## Results for crystals that contain carbon: Young's modulus and mean nearest-neighbour distance

The table below lists the Young's modulus and mean nearest-neighbour distance I have calculated so far for 10 crystals that contain carbon, using MACE-MPA-0 in MACE 0.3.16.

| crystal | Young's modulus (GPa) | mean nearest-neighbour distance (Å) |
|---|---|---|
| Hf2NbC2N (P3m1) | 433 | 2.26 |
| TaNbCN (P4/mmm) | 303 | 2.22 |
| Si3GeSnC5 (C222_1) | 277 | 1.95 |
| Si3Sn2C5 (Cm) | 267 | 1.95 |
| TaNb3V2C3 (Cm) | 225 | 2.12 |
| NbMoSiC (P3m1) | 181 | 2.31 |
| Mn4C3O (R-3m) | 155 | 2.09 |
| Si20SnC3 (P3m1) | 90 | 2.19 |
| HfHgCO (P3m1) | 83 | 2.06 |
| MoC (zinc blende) | 39 | 2.02 |

Knowing the mean nearest-neighbour distance of a crystal here tells me little about its Young's modulus.